Calculated mean nearest-neighbour distance, minimum optical phonon frequency and maximum zone-centre phonon frequency without LO shift of crystals that contain boron

We calculated the mean nearest-neighbour distance, minimum optical phonon frequency and maximum zone-centre phonon frequency without LO shift of 9 crystals that contain boron. The method was SevenNet-0, and the runs were done in SevenNet. One column is different. The mean atomic mass comes from the formula, not from the calculations.

| crystal | structure | mean nearest-neighbour distance (Å) | min. optical phonon at Γ (cm⁻¹) | max. phonon at Γ, no LO shift (cm⁻¹) | mean atomic mass (u) |
|---|---|---|---|---|---|
| BN | wurtzite | 1.5699 | 432 | 1375.5 | 12.4 |
| YAl4BN6 | P3m1 | 1.8468 | 24 | 1152.8 | 24.3 |
| Y2Al3BN6 | Cm | 1.8438 | -532 | 952.5 | 29.5 |
| AlMoB3 | Cm | 2.0218 | 179 | 685.4 | 31.1 |
| BSbO4 | I4_1/amd | 1.5894 | 166 | 947.6 | 32.8 |
| GaInB2N4 | Cm | 1.7215 | 106 | 867.8 | 32.8 |
| TiNi2B | Heusler | 2.3481 | 140 | 264.6 | 44.0 |
| In3BN4 | Pm | 1.8866 | -441 | 873.0 | 51.4 |
| GaAu2BC2 | P-6m2 | 2.1391 | -388 | 879.9 | 83.1 |

TiNi2B has the largest mean nearest-neighbour distance here, 2.3481 Å. BN has the smallest, 1.5699 Å. Now compare the maximum zone-centre phonon frequency without LO shift with the mean nearest-neighbour distance. Crystals whose maximum zone-centre phonon frequency without LO shift is higher mostly have a smaller mean nearest-neighbour distance. This is a tendency, not a strict rule. Compare YAl4BN6 with BSbO4. The maximum zone-centre phonon frequency without LO shift is 1152.8 cm⁻¹ for YAl4BN6 and 947.6 cm⁻¹ for BSbO4. The mean nearest-neighbour distance is 1.8468 Å for YAl4BN6 and 1.5894 Å for BSbO4. So here the trend breaks, since the mean nearest-neighbour distance of YAl4BN6 is larger. Take GaInB2N4 and GaAu2BC2. The maximum zone-centre phonon frequency without LO shift barely differs, 867.8 cm⁻¹ versus 879.9 cm⁻¹. The mean nearest-neighbour distance does differ, 1.7215 Å versus 2.1391 Å. If you see a negative phonon frequency below, read it as imaginary. Imaginary frequencies mean the structure is not stable. It would not stay in this form.